We calculate the lattice parameter a and density of 13 crystals with the rock-salt structure with PBEsol+D4 in the unnamed code, and the following table reports the results. The mean atomic mass does not come from the calculations. It follows directly from the formula.

| crystal | mean atomic mass (u) | a (Å) | density (g/cm³) |
|---|---|---|---|
| MnO | 35.5 | 4.371 | 5.64 |
| FeO | 35.9 | 4.283 | 6.07 |
| NiO | 37.3 | 4.104 | 7.18 |
| ScS | 38.5 | 5.113 | 3.83 |
| MnS | 43.5 | 4.872 | 5.00 |
| ZrN | 52.6 | 4.537 | 7.48 |
| LaS | 85.5 | 5.775 | 5.90 |
| HfN | 96.2 | 4.488 | 14.14 |
| LaSe | 108.9 | 5.988 | 6.74 |
| HgS | 116.3 | 5.412 | 9.75 |
| InTe | 121.2 | 6.114 | 7.05 |
| LaSb | 130.3 | 6.413 | 6.56 |
| PbTe | 167.4 | 6.391 | 8.52 |

Among these crystals, LaSb has the largest lattice parameter a, 6.413 Å, and NiO the smallest, 4.104 Å. Crystals with a larger lattice parameter a mostly have a higher mean atomic mass as well. ScS and HfN depart from the trend. With a lattice parameter a of 5.113 Å, ScS exceeds HfN (4.488 Å), yet the mean atomic mass of ScS, 38.5 u, is lower than that of HfN, 96.2 u. The mean lattice parameter a is 4.253 Å among the 3 crystals that contain oxygen and 5.510 Å among the others.